Density and volume per atom of crystals of space group P4/nmm that contain oxygen: calculated values

In the table that follows, 7 crystals of space group P4/nmm that contain oxygen are listed together with their density and volume per atom. These values were not measured but calculated, with MACE-MPA-0 in MACE 0.3.16. No calculation was needed for the mean atomic mass, which was obtained from the formula of each crystal.

<table>
<tr><th>crystal</th><th>density (g/cm³)</th><th>volume per atom (Å³)</th><th>mean atomic mass (u)</th></tr>
<tr><td>KLaTiO4</td><td>4.70</td><td>14.624</td><td>41.4</td></tr>
<tr><td>ReMoO6</td><td>5.56</td><td>14.116</td><td>47.3</td></tr>
<tr><td>KLaZrO4</td><td>4.78</td><td>16.540</td><td>47.6</td></tr>
<tr><td>Cd3SiO5</td><td>6.10</td><td>13.466</td><td>49.5</td></tr>
<tr><td>KLaHfO4</td><td>6.17</td><td>16.163</td><td>60.1</td></tr>
<tr><td>CuBiSeO</td><td>8.59</td><td>17.766</td><td>91.9</td></tr>
<tr><td>Bi2Se2O</td><td>7.99</td><td>24.612</td><td>118.4</td></tr>
</table>

The values of the volume per atom spanned the range between Cd3SiO5, with 13.466 Å³, and Bi2Se2O, with 24.612 Å³. Where the mean atomic mass was higher, the volume per atom was mostly larger too. One exception was Cd3SiO5: its mean atomic mass was higher than that of KLaTiO4 (49.5 u against 41.4 u), yet its volume per atom, 13.466 Å³, was smaller than the 14.624 Å³ of KLaTiO4. The series KLaTiO4 14.624 Å³, KLaZrO4 16.540 Å³, KLaHfO4 16.163 Å³, in which one element moved down its group, showed no steady trend in the volume per atom.